This table presents the density and lattice parameter a of 10 crystals of space group P6_3/mmc that contain arsenic. The values were computed with PET-MAD-S 1.6 using UPET.

| crystal | density (g/cm³) | a (Å) |
|---|---|---|
| MoAs | 8.74 | 3.3390 |
| TiAs | 5.89 | 3.6438 |
| Zr2As2S | 5.45 | 3.7401 |
| BeAgAs | 6.18 | 3.7769 |
| CaCuAs | 4.97 | 4.1576 |
| Li3As | 2.50 | 4.3568 |
| CaAgAs | 5.51 | 4.4535 |
| SrAgAs | 6.02 | 4.5386 |
| BaAgAs | 6.38 | 4.6318 |
| CaInAs | 4.99 | 4.9895 |

No clear relation between the lattice parameter a and the density appears in this table. Averaged over the 3 crystals that contain calcium, the lattice parameter a is 4.5335 Å. For the remaining crystals the average is 4.0039 Å. Replacing one element by its heavier congeners gives CaAgAs 4.4535 Å, SrAgAs 4.5386 Å, BaAgAs 4.6318 Å, and the lattice parameter a increases each time.